## Crystals of four elements: mean nearest-neighbour distance and minimum direct gap

The mean nearest-neighbour distance and minimum direct gap below are computed values. We got them with PBE+D3 in Quantum ESPRESSO 7.5, for 7 crystals of four elements.

```
crystal             mean nearest-neighbour distance (Å)  minimum direct gap (eV)
K2CaC2O6 (R-3m)                                   1.672                     4.48
Na2ZnGeO4 (C222_1)                                1.924                     2.79
MgZnCdS3 (P3m1)                                   2.406                     1.76
Al4Te2SeS (P3m1)                                  2.525                     1.29
AlGaInP3 (P3m1)                                   2.393                     1.07
MgZnCdTe3 (P3m1)                                  2.727                     1.06
AlGaSbAs (R3m)                                    2.526                     0.34
```

Now compare the minimum direct gap with the mean nearest-neighbour distance. A larger minimum direct gap mostly comes with a smaller mean nearest-neighbour distance. The trend isn't perfect. Compare MgZnCdS3 with AlGaInP3. Minimum direct gap: 1.76 eV and 1.07 eV. Mean nearest-neighbour distance: 2.406 Å and 2.393 Å. So MgZnCdS3 has the larger minimum direct gap, but its mean nearest-neighbour distance is larger. For the minimum direct gap, the two ends are K2CaC2O6 at 4.48 eV and AlGaSbAs at 0.34 eV. Now group them. Crystals that contain aluminium: 3 of them, mean minimum direct gap 0.90 eV. All the others: mean minimum direct gap 2.52 eV.

Keep this in mind: some of these crystals exist only on paper. Calculations of this kind do not show which ones can be made.